This section looks at 8 crystals of space group P-4m2. For each of them, the effective electron mass, density and band gap were calculated with revTPSS, using VASP.

| crystal | electron mass (mₑ) | density (g/cm³) | band gap (eV) |
|---|---|---|---|
| ScAlN2 | 0.6 | 3.3 | 2.02 |
| AlInP2 | 0.3 | 3.7 | 1.58 |
| ZnCdTe2 | 0.1 | 5.7 | 1.08 |
| GaInP2 | 0.1 | 4.5 | 1.01 |
| Nb2Co2SiGe | 0.2 | 7.6 | 1.00 |
| Cd2SeS | 0.1 | 5.1 | 0.91 |
| InAlSb2 | 0.1 | 5.0 | 0.71 |
| Nb2Fe2SbAs | 0.3 | 8.5 | 0.49 |

The density ranges from 3.3 g/cm³ for ScAlN2 up to 8.5 g/cm³ for Nb2Fe2SbAs. On the whole, the band gap tends to be smaller where the density is higher. ZnCdTe2 and InAlSb2 go against this tendency. ZnCdTe2 has the higher density of the two (5.7 g/cm³ against 5.0 g/cm³), but its band gap (1.08 eV) is larger than that of InAlSb2 (0.71 eV). For the crystals that contain aluminium, 3 in total, the mean density is 4.0 g/cm³. For the rest it is 6.3 g/cm³.